This memo covers 7 crystals that contain indium. For each, elastic constant C12, entropy at 298 K, elastic constant C33 and c-axis thermal expansion coefficient at 300 K were calculated with PET-OMAD-S, using UPET 0.3.1.

| crystal | structure | C12 (GPa) | entropy at 298 K (J/(K·mol of atoms)) | C33 (GPa) | c-axis thermal expansion coefficient at 300 K (×10⁻⁶/K) |
|---|---|---|---|---|---|
| ScGaInN3 | P3m1 | 149.3 | 20.72 | 371.69 | 9 |
| Li3In2 | R-3m | 18.5 | 32.18 | 79.39 | 28 |
| KInSe2 | I4/mcm | 10.3 | 43.17 | 71.69 | 4 |
| Al2InP2N | P3m1 | 61.4 | 22.42 | 179.82 | 3 |
| InBAsN | R3m | 66.7 | 20.20 | 273.81 | 14 |
| In4SbAs3 | P3m1 | 37.7 | 41.23 | 92.87 | 1 |
| InTlTe2 | I4/mcm | 16.1 | 54.14 | 54.29 | 23 |

Sorting by elastic constant C12 roughly sorts by elastic constant C33 too. A higher elastic constant C12 mostly means a higher elastic constant C33. The trend fails for InTlTe2 and KInSe2. Of the two, InTlTe2 has the higher elastic constant C12, at 16.1 GPa against 10.3 GPa. Yet its elastic constant C33 of 54.29 GPa is lower than the 71.69 GPa of KInSe2. Mean elastic constant C33: 275.11 GPa for the 3 crystals that contain nitrogen, 74.56 GPa for the rest.